Table: elastic constant C33, elastic constant C11, elastic constant C44 and elastic constant C13 for crystals that contain cadmium

For this entry we calculated the elastic constant C33, elastic constant C11, elastic constant C44 and elastic constant C13 of 8 crystals that contain cadmium, using revPBE as implemented in SIESTA.

| crystal | structure | C33 (GPa) | C11 (GPa) | C44 (GPa) | C13 (GPa) |
|---|---|---|---|---|---|
| CdPd | WC type | 179.9 | 96.33 | 42 | 82 |
| CdAu | WC type | 157.2 | 91.57 | 37 | 80 |
| CdAg | WC type | 129.5 | 90.98 | 27 | 50 |
| CdPbSe2 | R-3m | 73.1 | 76.62 | 24 | 35 |
| MgCd3Se4 | P3m1 | 65.7 | 61.46 | 12 | 28 |
| CdPbTe2 | R-3m | 59.3 | 60.54 | 21 | 29 |
| MgCd3Te4 | P3m1 | 48.1 | 45.85 | 8 | 18 |
| GaInCdSe4 | I-4 | 41.4 | 39.06 | 20 | 21 |

Ranking by elastic constant C11 reproduces the ranking by elastic constant C33 exactly. Of all the entries, CdPd has the highest elastic constant C11, at 96.33 GPa, and GaInCdSe4 has the lowest, at 39.06 GPa.